## Density, band gap and mean nearest-neighbour distance of crystals that contain oxygen

The table holds 13 crystals that contain oxygen. It lists their density, band gap and mean nearest-neighbour distance. VASP was used to compute these with GAM. Unlike the other values, the mean atomic mass is not computed. It comes from the formula alone.

```
crystal             density (g/cm³)  band gap (eV)  mean atomic mass (u)  mean nearest-neighbour distance (Å)
AlFeO3 (R3c)                   4.50            0.9                    26                               1.9083
SrMg2O3 (Immm)                 4.00            3.3                    31                               2.1473
Sr2NbAlO6 (Fm-3m)              5.32            2.9                    39                               2.1141
YCuO2 (R-3m)                   4.79            2.6                    46                               1.9786
SbO2 (C2/c)                    6.31            2.0                    51                               2.0045
Sr2PdO3 (Immm)                 5.70            0.1                    55                               2.2115
La2NiO4 (I4/mmm)               6.78            0.6                    57                               2.1555
BaSrSnO4 (Cmc2_1)              5.87            2.5                    58                               2.2238
Ba2TaFeO6 (P4/mmm)             7.14            0.0                    61                               2.1698
KBaHf2O6 (Fm-3m)               7.08            0.0                    63                               2.2709
Lu2NiO4 (I4/mmm)               9.22            0.6                    68                               2.0323
Bi2TeO6 (Cmce)                 8.38            1.5                    71                               2.0785
PbO2 (Pa-3)                    9.61            0.0                    80                               2.2409
```

Among the crystals here, 4 contain strontium. For these, the band gap averages 2.2 eV. For all others it averages 0.9 eV. The band gap mostly falls as the density grows. A few crystals may break this pattern. Compare Bi2TeO6 with Sr2PdO3. The density is higher for Bi2TeO6, at 8.38 g/cm³ against 5.70 g/cm³. The band gap of Bi2TeO6, 1.5 eV, is nevertheless larger than that of Sr2PdO3, 0.1 eV.